### Calculated elastic constant C12, mean nearest-neighbour distance and elastic constant C11 for crystals of space group P4_2/mmc

For this part of the report we calculated the elastic constant C12, mean nearest-neighbour distance and elastic constant C11 of 6 crystals of space group P4_2/mmc using r2SCAN in VASP, and the results are collected in the table. We did not need any calculation for the mean atomic mass, because it comes straight from the formula.

| crystal | C12 (GPa) | mean nearest-neighbour distance (Å) | C11 (GPa) | mean atomic mass (u) |
|---|---|---|---|---|
| NiO | 96.0 | 1.869 | 322.6 | 37 |
| NiS | 31.1 | 2.187 | 198.3 | 45 |
| PdO | 99.1 | 2.034 | 248.4 | 61 |
| NiSe | 23.0 | 2.313 | 154.2 | 69 |
| PtS | 58.3 | 2.322 | 214.9 | 114 |
| PbS | 16.3 | 2.832 | 31.9 | 120 |

The elastic constant C12 ranges from 16.3 GPa for PbS up to 99.1 GPa for PdO. Crystals with a higher elastic constant C11 mostly also have a higher elastic constant C12. NiO and PdO depart from this pattern. The elastic constant C11 is higher for NiO (322.6 GPa) than for PdO (248.4 GPa), yet the elastic constant C12 of NiO, at 96.0 GPa, is lower than the 99.1 GPa found for PdO.